# Computed band gap, ionisation energy and electron affinity of sheets that contain iodine

Using VASP and r2SCAN+rVV10, the band gap, ionisation energy and electron affinity were calculated for 11 sheets that contain iodine. The results are tabulated below. Before these calculations, all structures were relaxed with PBE+D3(BJ).

| crystal | form | band gap (eV) | ionisation energy (eV) | electron affinity (eV) |
|---|---|---|---|---|
| InAgI4 | single layer | 0.99 | 5.8 | 4.82 |
| BiSbSe2I2 | 2 layers | 1.63 | 6.3 | 4.65 |
| NbIBrO | single layer | 1.15 | 5.6 | 4.49 |
| CrI2 | 2 layers | 0.39 | 4.8 | 4.42 |
| CdI2 | 4 layers | 2.58 | 6.6 | 3.99 |
| SbAsI6 | single layer | 2.27 | 6.2 | 3.93 |
| SbI3 | 3 layers | 2.27 | 6.2 | 3.91 |
| BiI3 | single layer | 2.89 | 6.7 | 3.84 |
| PbI2 | 4 layers | 2.63 | 6.4 | 3.77 |
| AuI | 3 layers | 1.63 | 5.1 | 3.42 |
| Li4I2O | single layer | 5.17 | 6.3 | 1.12 |

A larger electron affinity usually goes with a smaller band gap in this table. One departure concerns CdI2 and AuI. The electron affinity is 3.99 eV for CdI2 and 3.42 eV for AuI, while the band gap is 2.58 eV and 1.63 eV respectively, so the band gap of CdI2 is larger despite the larger electron affinity. The electron affinities range from 1.12 eV for Li4I2O to 4.82 eV for InAgI4.